I computed volume per atom and density for 9 crystals that contain scandium with PBE, using VASP. The results are in the table. The mean atomic mass is not computed. I derived it from the formula.

<table>
<tr><th>crystal</th><th>structure</th><th>volume per atom (Å³)</th><th>mean atomic mass (u)</th><th>density (g/cm³)</th></tr>
<tr><td>SrScH6</td><td>Pm-3</td><td>9.00</td><td>17.3</td><td>3.2</td></tr>
<tr><td>ScAl5</td><td>P-6m2</td><td>18.04</td><td>30.0</td><td>2.8</td></tr>
<tr><td>ScS</td><td>NiAs type</td><td>18.15</td><td>38.5</td><td>3.5</td></tr>
<tr><td>ScAl3</td><td>P6/mmm</td><td>20.02</td><td>31.5</td><td>2.6</td></tr>
<tr><td>ScGa5S</td><td>P222</td><td>20.43</td><td>60.8</td><td>4.9</td></tr>
<tr><td>Sc5S</td><td>P-6m2</td><td>22.95</td><td>42.8</td><td>3.1</td></tr>
<tr><td>ScAgSbCl</td><td>P4/mmm</td><td>25.34</td><td>77.5</td><td>5.1</td></tr>
<tr><td>ScSbS3</td><td>P4/mmm</td><td>30.72</td><td>52.6</td><td>2.8</td></tr>
<tr><td>ScIn3SbP</td><td>P4/mmm</td><td>30.80</td><td>90.4</td><td>4.9</td></tr>
</table>

The volume per atom is largest for ScIn3SbP, with 30.80 Å³, and smallest for SrScH6, with 9.00 Å³. Where the volume per atom is larger, the mean atomic mass is mostly higher as well. ScAl3 and ScS go against this. ScAl3 has the larger volume per atom (20.02 Å³ against 18.15 Å³), yet its mean atomic mass is lower: 31.5 u against 38.5 u. ScSbS3 and ScIn3SbP have nearly the same volume per atom, 30.72 Å³ and 30.80 Å³, but clearly different mean atomic masses: 52.6 u and 90.4 u.

With PBE, calculated volumes usually exceed measured ones slightly, which makes densities slightly too low.